Below are 8 films that contain oxygen with their ionisation energy, maximum atomic spin moment and electron affinity. The values come from HISS calculations run in the unnamed plane-wave code. Relaxation of the structures was done earlier, using PBEsol.

```
crystal            crystal structure                     film  ionisation energy (eV)  max. spin moment of an atom (μB)  electron affinity (eV)
Ba2CuP2O8(001)                     –   13 Å, O at the surface                    7.41                             0.795                    2.67
GdGaO3(11-20)                      –   7 Å, Ga at the surface                    8.06                             6.864                    4.15
Gd2O3(11-20)                   P-3m1                    7.4 Å                    5.45                             6.904                    1.17
Ba2CuP2S2O6(001)                   –   13 Å, S at the surface                    7.59                             0.798                    5.55
LaGdO3(11-20)                      –   7 Å, La at the surface                    4.96                             6.918                    0.81
Ba2CuP2Se2O6(001)                  –  13 Å, Se at the surface                    6.85                             0.790                    6.25
GdScO3(11-20)                      –   7 Å, Sc at the surface                    6.50                             6.890                    1.69
GdNbO4(101)                   I4_1/a                   14.2 Å                    6.93                             6.944                    1.05
```

At one end of the maximum atomic spin moment column stands GdNbO4(101) with 6.944 μB. At the other end stands Ba2CuP2Se2O6(001) with 0.790 μB. In most pairs of crystals, the one with the larger electron affinity has the smaller maximum atomic spin moment. Not every crystal fits. GdGaO3(11-20) has the larger electron affinity (4.15 eV, against 2.67 eV for Ba2CuP2O8(001)) but the larger maximum atomic spin moment (6.864 μB, against 0.795 μB). Of the crystals listed, 5 contain gadolinium. Their mean maximum atomic spin moment is 6.904 μB, while the remaining crystals average 0.794 μB.